# Computed density, minimum direct gap and formation energy of crystals of space group Pmn2_1

Calculated values of density, minimum direct gap and formation energy follow for 10 crystals of space group Pmn2_1. Method: rev-vdW-DF2. Program: VASP.

| crystal | density (g/cm³) | minimum direct gap (eV) | formation energy (eV/atom) |
|---|---|---|---|
| Pb2TeSe | 8.015 | 0.47 | -0.4629 |
| Mo2TeS3 | 5.774 | 0.60 | -0.8172 |
| In2NCl | 5.315 | 0.95 | -0.2285 |
| Ge2NCl | 4.546 | 1.03 | -0.2576 |
| GeSnSeS | 5.236 | 1.08 | -0.4247 |
| GeSnS2 | 4.679 | 1.14 | -0.4898 |
| MgSnTeS | 4.676 | 1.16 | -0.8194 |
| BiSbS2I2 | 5.949 | 1.61 | -0.5958 |
| Ga2NCl | 4.408 | 1.68 | -0.4354 |
| MgGeF4 | 4.038 | 4.32 | -2.7905 |

The trend is negative. Crystals whose density is higher usually show a smaller minimum direct gap. An exception: BiSbS2I2 has a higher density than Ge2NCl (5.949 g/cm³, 4.546 g/cm³), but a larger minimum direct gap (1.61 eV, 1.03 eV). Pb2TeSe has the highest density in the table, at 8.015 g/cm³. MgGeF4 has the lowest, at 4.038 g/cm³.